In this exercise we work with 9 point defects in crystals that contain aluminium, whose change in volume per atom, maximum gap near the Fermi level and distance to the site's neighbours were computed at the rSCAN level in GPAW.

| crystal | crystal structure | defect | change in volume (%) | max. gap near the Fermi level (eV) | mean distance to neighbours (Å) |
|---|---|---|---|---|---|
| AlGa2InAs4 | Pm | 25% Se | 3.36 | 0.497 | 2.6273 |
| Al2SbAs | P3m1 | 16.7% Zn | -0.56 | 0.508 | 2.5020 |
| AlGa2As3 | Pm | Te-doped, cell of 24 atoms | 3.36 | 1.140 | 2.6927 |
| Al2GaBAs4 | Pm | Ge-doped, cell of 32 atoms | 3.23 | 0.335 | 2.5458 |
| YAlAsP | Pmm2 | 25% Si | -1.47 | 0.261 | 2.3749 |
| AlGa2AsP2 | P3m1 | Si-doped, cell of 24 atoms | -0.54 | 1.346 | 2.3265 |
| AlSb | I-4m2 | 25% Sn, −1.5% biaxial strain in the (001) plane | 4.86 | 0.247 | 2.8767 |
| Al2Ga4AsP5 | Cm | 25% Sn | 4.98 | 1.127 | 2.5780 |
| AlF3 | ReO3 type | Ti-doped, cell of 32 atoms | -1.46 | 4.957 | 1.9492 |

Of all entries, AlSb with 25% Sn shows the largest distance to the site's neighbours (2.8767 Å), while Ti-doped AlF3 shows the smallest (1.9492 Å). Change in volume per atom and distance to the site's neighbours tend to move together here, a larger change in volume per atom mostly coming with a larger distance to the site's neighbours. Compare Al2Ga4AsP5 with 25% Sn with Te-doped AlGa2As3. With 4.98 % against 3.36 %, Al2Ga4AsP5 with 25% Sn has the larger change in volume per atom, and still its distance to the site's neighbours is smaller: 2.5780 Å against 2.6927 Å.